## Maximum atomic spin moment and density of states near the Fermi level across a set of point defects in crystals that contain nickel

None of the values in this table are measured. The maximum atomic spin moment and density of states near the Fermi level of these 10 point defects in crystals that contain nickel come from PBE calculations carried out in CP2K 2026.2. Keep in mind that the structures were not relaxed with the same method: the relaxation was done with PBEsol.

| crystal | crystal structure | defect | max. spin moment of an atom (μB) | DOS within 0.4 eV of the Fermi level (states/eV per atom) |
|---|---|---|---|---|
| NiS2 | Pa-3 | Pt-doped, cell of 24 atoms | 0.000 | 0.7 |
| CaHfNi10 | P6/mmm | 10% Cd | 0.296 | 1.0 |
| Al3CoNiIr | P4mm | 8.33% Ge | 0.641 | 0.4 |
| Al5Ni3 | C2/m | 16.7% Fe | 1.901 | 0.5 |
| FeNi2Ge | P4/mmm | 25% Bi | 2.387 | 0.8 |
| Sr2Ni2SiGe | Pmm2 | 25% Fe | 2.399 | 0.8 |
| FeCo2Ni | P4/mmm | 25% Al | 2.713 | 1.0 |
| Fe3CoNi2 | P3m1 | 16.7% Pt | 2.813 | 0.8 |
| Fe8Co3Ni | Pm-3m | As-doped, cell of 24 atoms | 2.824 | 0.8 |
| NiCuS2 | P3m1 | Mn-doped, cell of 36 atoms | 3.465 | 0.5 |

Of all the crystals listed, Mn-doped NiCuS2 has the largest maximum atomic spin moment (3.465 μB) and Pt-doped NiS2 the smallest (0.000 μB). The maximum atomic spin moment and the density of states near the Fermi level of these crystals do not follow each other in any clear way. It helps to group the crystals. Those that contain iron, 4 in all, have a mean maximum atomic spin moment of 2.684 μB, while the others come to 1.450 μB.